### Crystals of space group I4/mmm and their calculated minimum optical phonon frequency, maximum zone-centre phonon frequency without LO shift, maximum atomic spin moment and density

Calculations with PBE in the unnamed code provide the minimum optical phonon frequency, maximum zone-centre phonon frequency without LO shift, maximum atomic spin moment and density of the 6 crystals of space group I4/mmm compiled below.

| crystal | min. optical phonon at Γ (cm⁻¹) | max. phonon at Γ, no LO shift (cm⁻¹) | max. spin moment of an atom (μB) | density (g/cm³) |
|---|---|---|---|---|
| BaMnBiAs | 37 | 201.57 | 3.7 | 6.84 |
| BaMnBiP | 37 | 246.04 | 3.5 | 6.51 |
| FeCo2 | 153 | 263.29 | 2.6 | 8.57 |
| FeNi2 | 173 | 280.06 | 2.7 | 8.58 |
| PrNi2Si2 | 106 | 358.67 | 1.9 | 6.67 |
| GdPd2P2 | 62 | 434.56 | 6.9 | 8.50 |

Among the entries, the highest density belongs to FeNi2, at 8.58 g/cm³, and the lowest to BaMnBiP, at 6.51 g/cm³. A higher minimum optical phonon frequency generally goes with a higher density in this set. PrNi2Si2 and BaMnBiAs run counter to this trend. The minimum optical phonon frequency is 106 cm⁻¹ for PrNi2Si2 and 37 cm⁻¹ for BaMnBiAs, whereas the density is 6.67 g/cm³ and 6.84 g/cm³, so that the density of PrNi2Si2 is lower despite its higher minimum optical phonon frequency.